Each of the 10 films with (001) faces that contain silicon in the table was calculated with r2SCAN in GPAW, and the columns give the work function, density of states near the Fermi level and surface energy that came out.

| crystal | crystal structure | film | work function (eV) | DOS within 0.2 eV of the Fermi level (states/eV per atom) | surface energy (J/m²) |
|---|---|---|---|---|---|
| CrMoSi2(001) | P2_1 | 9.4 Å | 4.0 | 0.66 | 2.3 |
| TiSiGe(001) | P2/c | 8.4 Å | 4.4 | 0.61 | 1.7 |
| TiSi2(001) | Cmcm | 5.3 Å | 4.5 | 0.42 | 1.8 |
| ZrSi(001) | Pnma | 5.3 Å | 4.0 | 0.93 | 2.4 |
| PtSi(001) | Pnma | 8.9 Å | 4.9 | 0.34 | 1.6 |
| TiTa2Si3Ge3(001) | C2 | 20.0 Å | 4.2 | 0.46 | 2.3 |
| HfSi(001) | Pnma | 5.2 Å | 4.2 | 0.86 | 2.5 |
| HfMo2Si6(001) | C222 | 19.5 Å | 4.1 | 0.33 | 2.1 |
| HfNi2Si(001) | Pmma | 18.1 Å | 4.1 | 0.63 | 2.6 |
| NiSi(001) | Pnma | 11.0 Å | 4.5 | 0.36 | 2.1 |

Crystals with a higher density of states near the Fermi level tend to have a higher surface energy as well, though this is not a strict rule. The tendency does not hold for TiSiGe(001) and HfMo2Si6(001). The density of states near the Fermi level of TiSiGe(001) is higher, 0.61 states/eV per atom compared with 0.33 states/eV per atom, but its surface energy, 1.7 J/m², is lower than that of HfMo2Si6(001), 2.1 J/m². Among these crystals, HfMo2Si6(001) has the lowest density of states near the Fermi level, 0.33 states/eV per atom, while ZrSi(001) has the highest density of states near the Fermi level, 0.93 states/eV per atom.